## Formation energy, band gap and Fermi velocity across a set of crystals that contain fluorine

The table lists 7 crystals that contain fluorine together with their formation energy, band gap and Fermi velocity, as calculated with PBE in SIESTA.

```
crystal,structure,formation energy (eV/atom),band gap (eV),mean Fermi velocity (×10⁵ m/s)
Ni2PF,P3m1,-0.5661,0.00,1.720
Hg2AsF,P-6m2,-0.6355,0.00,6.394
MgCuNF,P3m1,-0.7451,0.00,1.231
InHF,half-Heusler,-0.7629,0.00,3.229
NbSbF,R3m,-1.0296,0.00,4.879
ScHF,half-Heusler,-1.9105,0.00,2.877
YHF,half-Heusler,-2.0504,0.00,4.327
```

Of the crystals in the table, Ni2PF has the highest formation energy, at -0.5661 eV/atom, and YHF the lowest, at -2.0504 eV/atom. As far as this table goes, the formation energy and the Fermi velocity look unrelated. Averaged over the 3 crystals that contain hydrogen, the formation energy is -1.5746 eV/atom. The other crystals average -0.7441 eV/atom.